Table entries give the density of states near the Fermi level, change in volume per atom and distance to the site's neighbours for 7 point defects in crystals that contain silicon. These values come from SG4 calculations carried out in VASP.

| crystal | crystal structure | defect | DOS within 0.4 eV of the Fermi level (states/eV per atom) | change in volume (%) | mean distance to neighbours (Å) |
|---|---|---|---|---|---|
| WSi2 | I4/mmm | Ce-doped, cell of 27 atoms | 0.347 | 4.7 | 2.74 |
| NiSi | P2_13 | Sn-doped, cell of 32 atoms | 0.371 | 2.8 | 2.55 |
| Si7Ge | R-3m | Sb-doped, cell of 32 atoms | 0.448 | 2.3 | 2.68 |
| Nb3Si | Pm-3n | Hf-doped, cell of 32 atoms | 1.065 | 0.7 | 2.97 |
| FeSi | CsCl type | Ga-doped, cell of 32 atoms | 0.275 | 0.5 | 2.41 |
| ZrNi2Si2 | I4/mmm | Ta-doped, cell of 25 atoms | 0.596 | -1.3 | 2.94 |
| Pt2Si | P-62m | 16.7% Ni | 0.286 | -2.9 | 2.70 |

The density of states near the Fermi level ranges from 0.275 states/eV per atom for Ga-doped FeSi to 1.065 states/eV per atom for Hf-doped Nb3Si. Where the distance to the site's neighbours is larger, the density of states near the Fermi level is mostly higher too. The tendency does not hold for Ce-doped WSi2 and Sb-doped Si7Ge: Ce-doped WSi2 has the larger distance to the site's neighbours, 2.74 Å against 2.68 Å, but a lower density of states near the Fermi level, 0.347 states/eV per atom against 0.448 states/eV per atom. Pt2Si with 16.7% Ni and Sn-doped NiSi likewise do not follow the tendency. With 2.70 Å, Pt2Si with 16.7% Ni has a larger distance to the site's neighbours than Sn-doped NiSi, which reaches 2.55 Å. The density of states near the Fermi level of Pt2Si with 16.7% Ni is nonetheless lower, at 0.286 states/eV per atom against 0.371 states/eV per atom.